The table below lists the lattice parameter a and density of 13 crystals of the NiAs type, calculated with CHGNet 0.3.0 in the chgnet package. The mean atomic mass is obtained from the composition and does not depend on the calculations.

```
crystal	a (Å)	density (g/cm³)	mean atomic mass (u)
PtBi	4.37	14.2	202
IrSn	4.07	12.9	155
RhSn	3.99	9.4	111
CoSn	3.99	8.7	89
FeSb	4.05	8.4	89
FeTe	4.08	8.3	92
PbTe	4.51	7.8	167
NiAs	3.65	7.7	67
CrSb	4.08	7.2	87
ZrN	3.20	7.1	53
MnTe	4.16	6.7	91
GaAs	3.72	5.9	72
NiS	3.44	5.7	45
```

No crystal in the table exceeds the lattice parameter a of PbTe, which is 4.51 Å, and none falls below that of ZrN, which is 3.20 Å. There is a general tendency for the mean atomic mass to be higher in crystals with a larger lattice parameter a. The tendency does not hold for CrSb and RhSn: with 4.08 Å the lattice parameter a of CrSb is larger than the 3.99 Å of RhSn, while the mean atomic mass of CrSb, 87 u, is lower than that of RhSn, 111 u. Dividing the table into the 3 crystals that contain tellurium and the remainder gives mean lattice parameters a of 4.25 Å and 3.86 Å, respectively.